Calculated densities of states near the Fermi level for 11 crystals of space group P4/mmm that contain ruthenium are tabulated here. Method: LDA, program: SIESTA. Structures were relaxed beforehand with PBEsol. The atomic mass column is taken from the formula and was not calculated. These calculations do not show whether all of these crystals can be made, and some exist only on paper.

```json
[
  {"crystal": "Al4Co4NiRu", "DOS within 0.2 eV of the Fermi level (states/eV per atom)": 0.8, "mean atomic mass (u)": 50.3},
  {"crystal": "FeRu6Sb", "DOS within 0.2 eV of the Fermi level (states/eV per atom)": 1.1, "mean atomic mass (u)": 98.0},
  {"crystal": "Al3Cu2Ru", "DOS within 0.2 eV of the Fermi level (states/eV per atom)": 0.2, "mean atomic mass (u)": 51.5},
  {"crystal": "Al4CuRu", "DOS within 0.2 eV of the Fermi level (states/eV per atom)": 0.5, "mean atomic mass (u)": 45.4},
  {"crystal": "Nb4Co4NiRu", "DOS within 0.2 eV of the Fermi level (states/eV per atom)": 1.3, "mean atomic mass (u)": 76.7},
  {"crystal": "Sr2TiRuO6", "DOS within 0.2 eV of the Fermi level (states/eV per atom)": 0.4, "mean atomic mass (u)": 42.0},
  {"crystal": "Ti4Co4NiRu", "DOS within 0.2 eV of the Fermi level (states/eV per atom)": 0.9, "mean atomic mass (u)": 58.7},
  {"crystal": "Al2NiRu", "DOS within 0.2 eV of the Fermi level (states/eV per atom)": 0.3, "mean atomic mass (u)": 53.4},
  {"crystal": "Ta3Nb2Ru5", "DOS within 0.2 eV of the Fermi level (states/eV per atom)": 1.0, "mean atomic mass (u)": 123.4},
  {"crystal": "Ta4Co4NiRu", "DOS within 0.2 eV of the Fermi level (states/eV per atom)": 1.2, "mean atomic mass (u)": 111.9},
  {"crystal": "Al2CoRu", "DOS within 0.2 eV of the Fermi level (states/eV per atom)": 0.6, "mean atomic mass (u)": 53.5}
]
```

Nb4Co4NiRu has the highest density of states near the Fermi level (1.3 states/eV per atom), Al3Cu2Ru the lowest (0.2 states/eV per atom). The density of states near the Fermi level and the mean atomic mass tend to rise together, with some exceptions. Nb4Co4NiRu and Ta3Nb2Ru5 run against this: Nb4Co4NiRu has the higher density of states near the Fermi level (1.3 states/eV per atom against 1.0 states/eV per atom), yet its mean atomic mass is lower, 76.7 u against 123.4 u. The mean density of states near the Fermi level is 0.5 states/eV per atom among the 5 crystals that contain aluminium and 1.0 states/eV per atom among the rest.